Calculated with r2SCAN in VASP 6.6.1, the mean nearest-neighbour distance and density of 18 crystals of space group Pmn2_1 that contain selenium are collected in the table below. Unlike the other columns, the mean atomic mass follows directly from the formula.

| crystal | mean atomic mass (u) | mean nearest-neighbour distance (Å) | density (g/cm³) |
|---|---|---|---|
| Pb2SeS | 131.4 | 2.97 | 7.730 |
| Bi2Se2ICl | 123.0 | 2.85 | 6.067 |
| HgCdSe2 | 117.7 | 2.66 | 6.668 |
| Cd2TeSe | 107.8 | 2.70 | 5.603 |
| Ag8SnSe6 | 97.0 | 2.58 | 6.936 |
| InAgSe2 | 95.2 | 2.57 | 5.567 |
| CuAgSb2Se4 | 91.4 | 2.51 | 5.928 |
| In2SeS | 85.2 | 2.57 | 5.356 |
| Zn2TeSe | 84.3 | 2.50 | 5.479 |
| Cd2SeS | 84.0 | 2.57 | 5.141 |
| Ag3PSe4 | 83.8 | 2.37 | 5.718 |
| TiNbSe4 | 76.1 | 2.53 | 5.685 |
| GaInSeS | 73.9 | 2.44 | 5.024 |
| Mg2GaAgSe4 | 67.8 | 2.48 | 4.395 |
| Mg2TeSe | 63.8 | 2.63 | 3.565 |
| Ga2SeS | 62.6 | 2.38 | 4.258 |
| MgCu2SiSe4 | 61.9 | 2.36 | 4.685 |
| Mg3Zn3Se4S2 | 54.1 | 2.43 | 3.865 |

The highest density in the table belongs to Pb2SeS, at 7.730 g/cm³, and the lowest to Mg2TeSe, at 3.565 g/cm³. Where the density is higher, the mean atomic mass is usually higher too. The tendency fails for TiNbSe4 and In2SeS. Although TiNbSe4 has the higher density, 5.685 g/cm³ against 5.356 g/cm³, its mean atomic mass of 76.1 u is lower than the 85.2 u of In2SeS. In2SeS has heavier atoms than TiNbSe4 yet the lower density. The explanation is its volume per atom of 26.404 Å³, against 22.232 Å³. Density is mean atomic mass divided by volume per atom, so a larger volume can outweigh heavier atoms. Cd2TeSe and TiNbSe4 match closely in density (5.603 g/cm³, 5.685 g/cm³) yet not in mean atomic mass (107.8 u, 76.1 u). These calculations say nothing about whether each crystal can be made, and some of them exist only on paper.